Degree of spin polarisation near the Fermi level, density, Fermi velocity and maximum atomic spin moment calculated for crystals that contain cobalt

The following table contains degree of spin polarisation near the Fermi level, density, Fermi velocity and maximum atomic spin moment for 6 crystals that contain cobalt. The values were calculated with VASP at the PBEsol level.

| crystal | degree of spin polarisation (%) | density (g/cm³) | mean Fermi velocity (×10⁵ m/s) | max. spin moment of an atom (μB) |
|---|---|---|---|---|
| VCo2Sn (Heusler) | 47.4 | 9.13 | 1.5 | 1.0 |
| Co2Cu (P4/mmm) | 80.9 | 7.71 | 2.6 | 1.7 |
| MgMn2Co (F-43m) | 17.4 | 6.17 | 1.6 | 3.3 |
| Co2SO (P3m1) | 4.0 | 5.71 | 2.5 | 1.6 |
| Sc2GaCo (P4/mmm) | 11.7 | 5.51 | 3.9 | 0.7 |
| CdCoS2 (R3m) | 4.1 | 5.02 | 3.1 | 1.5 |

The density ranges from 5.02 g/cm³ for CdCoS2 to 9.13 g/cm³ for VCo2Sn. Where the Fermi velocity is higher, the density is, as a rule, lower. Against this trend, the density of Co2Cu (7.71 g/cm³) is higher than that of MgMn2Co (6.17 g/cm³), even though the Fermi velocity of Co2Cu (2.6 ×10⁵ m/s) is higher than that of MgMn2Co (1.6 ×10⁵ m/s).